Volume per atom, elastic constant C44 and Young's modulus, crystals of three elements

17 crystals of three elements. Columns: volume per atom, elastic constant C44 and Young's modulus. Values calculated with rVV10, run in the unnamed plane-wave code.

```
crystal	structure	volume per atom (Å³)	C44 (GPa)	Young's modulus (GPa)
TiInP2	P4/mmm	19.162	31	123.6
W3MoS8	P-6m2	18.588	14	94.4
Ti2Se2C	I4/mmm	19.814	14	79.7
TaWS4	P-3m1	19.334	10	79.0
NbWS4	P-6m2	19.301	10	77.5
TaWSe4	P-3m1	22.169	10	68.7
WMoTe4	P-3m1	26.599	17	67.7
Ti2Te2C	I4/mmm	23.033	15	66.9
NbVS4	P-6m2	19.096	6	60.5
TaWTe4	P-3m1	27.448	14	59.6
ZrSn3S8	P-3m1	23.454	10	54.4
ScSiSe3	P-31m	24.896	8	46.6
CrCu2S4	P-42m	20.466	7	40.9
In2SeS	R3m	28.893	10	38.6
GaInSe2	P6_3mc	28.231	8	37.6
InSbSe3	R3m	27.358	9	33.9
TeCO	R3m	26.226	4	12.7
```

- In most rows a higher Young's modulus goes with a smaller volume per atom.
- WMoTe4 and CrCu2S4 go against the trend. Young's modulus: 67.7 GPa and 40.9 GPa. Volume per atom: 26.599 Å³ and 20.466 Å³, so the volume per atom of WMoTe4 is larger.
- The 3 crystals that contain titanium average 90.1 GPa in Young's modulus. The others average 55.1 GPa.